Results of a calculation of mean nearest-neighbour distance, lattice parameter c, density of states near the Fermi level and density for crystals of space group P-31m

Collected here are the mean nearest-neighbour distance, lattice parameter c, density of states near the Fermi level and density of 8 crystals of space group P-31m. None of the values is taken from experiment, since each was obtained in an LAK calculation with VASP 6.6.1.

```
crystal  mean nearest-neighbour distance (Å)   c (Å)  DOS within 0.2 eV of the Fermi level (states/eV per atom)  density (g/cm³)
Ti2N                                    2.11  4.8008                                                       0.74              4.8
Mo2C                                    2.12  4.7946                                                       0.64              8.8
Mo2N                                    2.09  4.8550                                                       0.61              9.0
W2C                                     2.11  4.7513                                                       0.55             16.6
Nb2C                                    2.21  4.9913                                                       0.40              7.6
Nb2N                                    2.18  5.0332                                                       0.38              8.0
Ta2N                                    2.17  4.9784                                                       0.30             15.2
Ta2C                                    2.20  4.9448                                                       0.30             14.6
```

The lattice parameter c and the mean nearest-neighbour distance broadly rise together: crystals whose lattice parameter c is larger usually also have a larger mean nearest-neighbour distance. An exception to the trend appears when Mo2N is compared with Mo2C. The lattice parameter c of Mo2N, 4.8550 Å, is larger than that of Mo2C, 4.7946 Å, and still its mean nearest-neighbour distance is smaller, 2.09 Å against 2.12 Å. The mean nearest-neighbour distance spans a range from 2.09 Å for Mo2N up to 2.21 Å for Nb2C.